Calculated density of states near the Fermi level, change in volume per atom and distance to the site's neighbours of point defects in crystals that contain palladium

We calculated the density of states near the Fermi level, change in volume per atom and distance to the site's neighbours for 13 point defects in crystals that contain palladium with PBEsol in VASP, and the results are listed below.

```
crystal     crystal structure                      defect  DOS within 0.4 eV of the Fermi level (states/eV per atom)  change in volume (%)  mean distance to neighbours (Å)
SrPd2             cubic Laves                    12.5% Ba                                                       0.44                 0.709                            3.288
PdSb                NiAs type  Bi-doped, cell of 32 atoms                                                       0.47                 0.600                            2.836
CuPd2Sn                  Pmmm                    12.5% Au                                                       0.47                 1.414                            2.834
LiMgPdSn                F-43m                      25% In                                                       0.24                 1.750                            2.822
CdPd5As                P4/mmm                      10% Zn                                                       0.26                -0.157                            2.804
PdPtTe2                  Pmmm                      25% Ag                                                       0.27                 2.160                            2.717
VPd3                   I4/mmm                       20% W                                                       0.82                 0.889                            2.717
MnCoPd3Pt3              P-4m2                    8.33% Cu                                                       1.13                -0.656                            2.668
PdSb2                    Pa-3                    12.5% Ge                                                       0.40                -2.322                            2.611
CoNiPd                  P-3m1                    12.5% Zn                                                       1.28                 0.789                            2.578
Ni2Pd4Ge3                Amm2                    12.5% Li                                                       0.23                -1.468                            2.545
PdPtSi                  I-4m2  Ge-doped, cell of 24 atoms                                                       0.43                 0.871                            2.501
Fe5Co4Pd               P4/mmm                    12.5% Ru                                                       0.94                 1.971                            2.480
```

The density of states near the Fermi level runs from 0.23 states/eV per atom for Ni2Pd4Ge3 with 12.5% Li up to 1.28 states/eV per atom for CoNiPd with 12.5% Zn. Knowing the density of states near the Fermi level of a crystal here does not tell you much about its distance to the site's neighbours. The crystals that contain cobalt, 3 in all, have a mean density of states near the Fermi level of 1.12 states/eV per atom, while the other crystals have a mean of 0.40 states/eV per atom.